## Computed effective electron mass, effective hole mass and minimum direct gap, crystals that contain gallium

The table lists the effective electron mass, effective hole mass and minimum direct gap of 8 crystals that contain gallium, calculated with PBE in Quantum ESPRESSO. All structures were taken from an earlier relaxation with LDA. Mean atomic mass follows from the formula alone and is not a result of the calculations.

| crystal | structure | electron mass (mₑ) | mean atomic mass (u) | hole mass (mₑ) | minimum direct gap (eV) |
|---|---|---|---|---|---|
| Al5GaN6 | P31m | 0.30 | 24 | 0.696 | 3.9 |
| YScGaN3 | P3m1 | 0.35 | 41 | 0.669 | 1.8 |
| GaN | wurtzite | 0.19 | 42 | 0.440 | 2.1 |
| AlGaIn2O6 | R3 | 0.25 | 42 | 1.935 | 2.6 |
| LuGaIn2O6 | R3 | 0.26 | 57 | 2.389 | 2.6 |
| GaIn2BiO6 | R3 | 0.58 | 60 | 1.998 | 2.5 |
| Ga2AsP | P3m1 | 0.16 | 61 | 0.171 | 1.2 |
| Ga5As3P2 | I-4m2 | 0.08 | 64 | 0.152 | 1.2 |

Most crystals with a larger effective hole mass also have a larger minimum direct gap, with some exceptions. GaIn2BiO6 and Al5GaN6 go against this. GaIn2BiO6 has the larger effective hole mass (1.998 mₑ against 0.696 mₑ), yet its minimum direct gap, 2.5 eV, is smaller than that of Al5GaN6, 3.9 eV. LuGaIn2O6 and Ga5As3P2 mark the two ends of the range in effective hole mass, with 2.389 mₑ and 0.152 mₑ.